The table below lists the density of states near the Fermi level and formation energy of 13 crystals of space group R-3m, calculated with LDA in SIESTA.

\begin{tabular}{lrr}
\hline
crystal & DOS within 0.2 eV of the Fermi level (states/eV per atom) & formation energy (eV/atom) \\
\hline
CuW & 0.59 & 0.43 \\
CoCu3 & 0.70 & 0.08 \\
AuPt & 0.57 & 0.04 \\
NiPt & 1.53 & -0.02 \\
PtTe & 0.49 & -0.21 \\
Sc2Sb2Te3 & 1.00 & -0.21 \\
NiPdPt2Si2 & 0.48 & -0.35 \\
Mg2GaNi3 & 0.46 & -0.36 \\
Ta2Nb3C5 & 0.36 & -0.70 \\
Ti2C & 0.58 & -0.74 \\
Al4NiPtRu2 & 0.36 & -0.81 \\
TaNb3N4 & 0.43 & -1.62 \\
ZrTi4N5 & 0.39 & -2.43 \\
\hline
\end{tabular}

As a tendency, a higher formation energy went with a higher density of states near the Fermi level in this table. CuW and NiPt went against the tendency. The formation energy was higher for CuW (0.43 eV/atom) than for NiPt (-0.02 eV/atom), while the density of states near the Fermi level of CuW (0.59 states/eV per atom) was lower than that of NiPt (1.53 states/eV per atom).

Likewise, NiPdPt2Si2 had a higher formation energy than Ti2C, -0.35 eV/atom as opposed to -0.74 eV/atom, while the density of states near the Fermi level of NiPdPt2Si2 was lower than that of Ti2C, 0.48 states/eV per atom as opposed to 0.58 states/eV per atom. CuW came out with the highest formation energy, 0.43 eV/atom, while ZrTi4N5 had the lowest formation energy, -2.43 eV/atom.